Computed shortest interatomic distance, band gap and density of crystals that contain sulfur

We calculated the shortest interatomic distance, band gap and density of 9 crystals that contain sulfur. The method was PBEsol, and the program was the unnamed code. The results fill the table below.

\begin{tabular}{lrrrr}
\hline
crystal & structure & shortest distance (Å) & band gap (eV) & density (g/cm³) \\
\hline
InS & Pnnm & 2.52 & 0.83 & 5.28 \\
BaAg2GeS4 & I-42m & 2.22 & 0.48 & 5.05 \\
La2S3 & P-3m1 & 2.78 & 2.11 & 4.86 \\
BaS & rock salt & 3.17 & 2.04 & 4.43 \\
SnS2 & Fd-3m & 2.57 & 1.06 & 4.37 \\
V4GaS8 & F-43m & 2.26 & 0.00 & 4.09 \\
VS & zinc blende & 2.28 & 0.00 & 3.76 \\
CaSnS3 & R-3 & 2.55 & 1.75 & 3.60 \\
BeS & rock salt & 2.29 & 0.95 & 2.82 \\
\hline
\end{tabular}

In most cases, the crystal with the larger band gap also has the larger shortest interatomic distance. The tendency does not hold for BaAg2GeS4 and VS. With 0.48 eV against 0.00 eV, BaAg2GeS4 has the larger band gap, but with 2.22 Å against 2.28 Å, its shortest interatomic distance is smaller. Band gaps calculated with PBEsol are usually smaller than measured ones.